The table below gives the band gaps of 19 crystals that contain germanium, calculated with revPBE in VASP. Keep in mind that the structures were not relaxed with the same method: the relaxation was done with PBEsol. Do not confuse the mean atomic mass with the calculated values. It is taken from the formula. A word of caution: whether all of these crystals can be made is not something these calculations reveal. Some exist only on paper.

```
crystal            mean atomic mass (u)  band gap (eV)
ZrSiGe2O8 (Cmm2)                  32.71           2.35
Ge3Sn (R3m)                       84.15           0.00
WSiGe (C2/m)                      94.85           0.00
In2SiGeO7 (Cm)                    40.21           2.65
WSiGe (Cmmm)                      94.85           0.00
CoPtSiGe (P2_1)                   88.68           0.00
GeSn3O8 (P2)                      46.40           1.36
Zr3GeO8 (P-43m)                   39.52           4.16
SiGe3 (R3m)                       61.49           0.42
SiGe (Imm2)                       50.36           0.60
HfSiGe2O8 (Cmm2)                  39.99           2.36
ScInSiGeO7 (P1)                   33.86           3.54
GeSn2Te2Se (P3m1)                107.37           0.20
SiGe (Iba2)                       50.36           0.00
Ge3N4 (P31c)                      39.13           2.31
WSiGe2O8 (Cmm2)                   40.43           0.00
YAl2Ge2 (P-3m1)                   57.63           0.00
HfTiSi2Ge2 (C2)                   71.30           0.00
Ga2SiGeO7 (Cm)                    32.01           3.22
```

Compare band gap and mean atomic mass and you find that the larger the band gap, the lower the mean atomic mass, in most but not all cases. SiGe3 and WSiGe2O8 run against this: SiGe3 has the larger band gap (0.42 eV against 0.00 eV), yet its mean atomic mass is higher (61.49 u against 40.43 u). It helps to group the crystals. Those that contain oxygen, 8 in all, have a mean band gap of 2.46 eV, while the others come to 0.32 eV.